### Calculated electron affinity, ionisation energy, surface energy and minimum direct gap of films that contain silver

Calculations with PBEsol in GPAW give the electron affinity, ionisation energy, surface energy and minimum direct gap of the 16 films that contain silver listed in the table below.

| crystal | crystal structure | film | electron affinity (eV) | ionisation energy (eV) | surface energy (J/m²) | minimum direct gap (eV) |
|---|---|---|---|---|---|---|
| RhAgO2(10-10) | P6_3/mmc | 7.9 Å | 4.6 | 4.7 | 1.1 | 0.353 |
| In2CuAgS4(100) | I-4 | 8.4 Å | 4.3 | 5.1 | 0.8 | 0.812 |
| LuAgSe2(001) | P2_12_12_1 | 20.1 Å | 4.8 | 5.8 | 0.5 | 1.000 |
| AgIrTe4(010) | P2_1/c | 6.6 Å | 4.5 | 4.7 | 0.5 | 0.283 |
| AgCl(110) | rock salt | 21.2 Å | 4.7 | 5.4 | 0.4 | 0.842 |
| Ag5Br2Cl3(100) | Immm | 7.8 Å | 4.7 | 5.6 | 0.3 | 0.953 |
| NaAgO(110) | I4/mmm | 6.6 Å | 2.4 | 4.0 | 0.3 | 1.548 |
| CuAgSnSe3(010) | Cm | 4.1 Å | 4.5 | 5.1 | 0.3 | 0.608 |
| InAgS2(11-20) | P3m1 | 6.1 Å | 4.6 | 5.5 | 0.3 | 1.158 |
| Na2Ag3Cl5(010) | C2/m | 7.9 Å | 3.4 | 5.3 | 0.3 | 1.948 |
| AgAuTe(100) | Cmcm | 6.6 Å | 4.2 | 5.0 | 0.3 | 0.757 |
| BaTiAg2Se4(010) | I222 | 3.7 Å | 4.1 | 5.6 | 0.3 | 1.699 |
| Ag2SO4(010) | Fddd | 11.3 Å | 4.9 | 6.1 | 0.2 | 1.423 |
| GaAgAsBr(010) | Cc | 8.3 Å | 3.9 | 5.1 | 0.2 | 1.119 |
| NaAgH2F4(010) | C2/m | 3.5 Å | 3.0 | 6.2 | 0.2 | 3.193 |
| GaAgTeSe(11-20) | P3m1 | 3.8 Å | 4.0 | 5.7 | -0.1 | 1.723 |

The minimum direct gap spans a range from 0.283 eV for AgIrTe4(010) up to 3.193 eV for NaAgH2F4(010). The minimum direct gap tends to run against the surface energy. Crystals whose surface energy is higher mostly show a smaller minimum direct gap, though not in every case.

The tendency does not hold for LuAgSe2(001) and CuAgSnSe3(010). Here the crystal with the higher surface energy, LuAgSe2(001) (0.5 J/m² against 0.3 J/m²), has the larger minimum direct gap: 1.000 eV against 0.608 eV. Another departure concerns Na2Ag3Cl5(010) and GaAgAsBr(010). Although Na2Ag3Cl5(010) has the higher surface energy of the two, 0.3 J/m² as opposed to 0.2 J/m², it shows the larger minimum direct gap: 1.948 eV against 1.119 eV for GaAgAsBr(010). It is useful to split the table. The 3 crystals that contain sodium average 2.230 eV in minimum direct gap, while the others average 0.979 eV.